## Band gaps of crystals of space group C2/m

For 10 crystals of space group C2/m, GLLB-SC calculations in GPAW yield the band gaps shown in the table. The crystal structures come from an earlier relaxation with r2SCAN. Unlike the other columns, the mean atomic mass follows from the formula rather than from the calculations.

```json
[
  {"crystal": "Si7Sn", "mean atomic mass (u)": 39.4, "band gap (eV)": 0.5},
  {"crystal": "KSb2", "mean atomic mass (u)": 94.2, "band gap (eV)": 0.8},
  {"crystal": "NaSbS2", "mean atomic mass (u)": 52.2, "band gap (eV)": 1.0},
  {"crystal": "Cd3Pb9Te6Se4S2", "mean atomic mass (u)": 139.5, "band gap (eV)": 1.1},
  {"crystal": "Mg2ZnCdS4", "mean atomic mass (u)": 44.3, "band gap (eV)": 2.7},
  {"crystal": "Mg2HgC3N6", "mean atomic mass (u)": 30.8, "band gap (eV)": 2.7},
  {"crystal": "Ga3AlN4", "mean atomic mass (u)": 36.5, "band gap (eV)": 2.8},
  {"crystal": "Ti4Pb2O9F2", "mean atomic mass (u)": 46.3, "band gap (eV)": 4.1},
  {"crystal": "In2Ge2O7", "mean atomic mass (u)": 44.3, "band gap (eV)": 4.3},
  {"crystal": "Ca2I3Br", "mean atomic mass (u)": 90.1, "band gap (eV)": 6.4}
]
```

We see no clear trend linking the mean atomic mass to the band gap in these data.